### Computed mean nearest-neighbour distance, density and density of states near the Fermi level for crystals of space group I4/mmm

For 11 crystals of space group I4/mmm, the table gives the mean nearest-neighbour distance, density and density of states near the Fermi level. These are calculated values, obtained with r2SCAN+rVV10 in VASP 6.6.1.

```json
[
  {"crystal": "AuPt2", "mean nearest-neighbour distance (Å)": 2.781, "density (g/cm³)": 20.4, "DOS within 0.2 eV of the Fermi level (states/eV per atom)": 1.196},
  {"crystal": "AgPt2", "mean nearest-neighbour distance (Å)": 2.756, "density (g/cm³)": 17.5, "DOS within 0.2 eV of the Fermi level (states/eV per atom)": 1.113},
  {"crystal": "Nb2W", "mean nearest-neighbour distance (Å)": 2.787, "density (g/cm³)": 12.0, "DOS within 0.2 eV of the Fermi level (states/eV per atom)": 0.948},
  {"crystal": "LaNi2Ge2", "mean nearest-neighbour distance (Å)": 2.542, "density (g/cm³)": 7.8, "DOS within 0.2 eV of the Fermi level (states/eV per atom)": 0.734},
  {"crystal": "SrRh2P2", "mean nearest-neighbour distance (Å)": 2.526, "density (g/cm³)": 6.5, "DOS within 0.2 eV of the Fermi level (states/eV per atom)": 0.578},
  {"crystal": "Ti2Pd", "mean nearest-neighbour distance (Å)": 2.726, "density (g/cm³)": 7.1, "DOS within 0.2 eV of the Fermi level (states/eV per atom)": 0.574},
  {"crystal": "ThOs2Ge2", "mean nearest-neighbour distance (Å)": 2.621, "density (g/cm³)": 13.8, "DOS within 0.2 eV of the Fermi level (states/eV per atom)": 0.486},
  {"crystal": "HfNi2Si2", "mean nearest-neighbour distance (Å)": 2.365, "density (g/cm³)": 8.8, "DOS within 0.2 eV of the Fermi level (states/eV per atom)": 0.483},
  {"crystal": "ThRu2Ge2", "mean nearest-neighbour distance (Å)": 2.607, "density (g/cm³)": 10.6, "DOS within 0.2 eV of the Fermi level (states/eV per atom)": 0.435},
  {"crystal": "ScCu2", "mean nearest-neighbour distance (Å)": 2.651, "density (g/cm³)": 6.5, "DOS within 0.2 eV of the Fermi level (states/eV per atom)": 0.352},
  {"crystal": "CoNi2Si6", "mean nearest-neighbour distance (Å)": 2.297, "density (g/cm³)": 5.0, "DOS within 0.2 eV of the Fermi level (states/eV per atom)": 0.129}
]
```

- As a rule, the density of states near the Fermi level is higher where the density is higher, with some exceptions.
- One exception is ThRu2Ge2, with a density of 10.6 g/cm³ and a density of states near the Fermi level of 0.435 states/eV per atom, compared with SrRh2P2, with a density of 6.5 g/cm³ and a density of states near the Fermi level of 0.578 states/eV per atom. Its density is higher, but its density of states near the Fermi level is lower.
- Taking only the 3 crystals that contain nickel, the mean density is 7.2 g/cm³. The remaining crystals average 11.8 g/cm³.
- The density is highest for AuPt2, with 20.4 g/cm³, and lowest for CoNi2Si6, with 5.0 g/cm³.